## Work function and net spin moment per atom of films with (10-10) faces that contain cobalt

GPAW 26.7.0 calculations with PBE give the work function and net spin moment per atom listed here for 13 films with (10-10) faces that contain cobalt.

| crystal | crystal structure | film | work function (eV) | net moment per atom (μB) |
|---|---|---|---|---|
| Co(10-10) | hcp | 6.5 Å | 4.716 | 1.72 |
| CoRu4(10-10) | – | 12 Å, Co at the surface | 4.855 | 0.32 |
| Al2Co(10-10) | P-3m1 | 4.8 Å | 4.148 | 0.48 |
| CoCu(10-10) | NiAs type | 6.5 Å | 4.817 | 0.82 |
| Co2Rh(10-10) | CdI2 type | 11.3 Å | 4.632 | 1.40 |
| ZnCo(10-10) | P6/mmm | 7.1 Å | 4.582 | 0.69 |
| Co4Rh(10-10) | – | 11 Å, Rh at the surface | 4.835 | 1.52 |
| CoRu3(10-10) | – | 9 Å, Co at the surface | 4.809 | 0.48 |
| CoAg(10-10) | R-3m | 6.3 Å | 4.541 | 0.90 |
| CoRh(10-10) | R-3m | 5.3 Å | 4.631 | 1.36 |
| CoPt(10-10) | R-3m | 6.2 Å | 5.269 | 1.16 |
| FeCo4(10-10) | – | 11 Å, Fe at the surface | 4.569 | 1.86 |
| Co4Ru(10-10) | – | 11 Å, Ru at the surface | 4.869 | 1.38 |

Here the work function says little about the net spin moment per atom.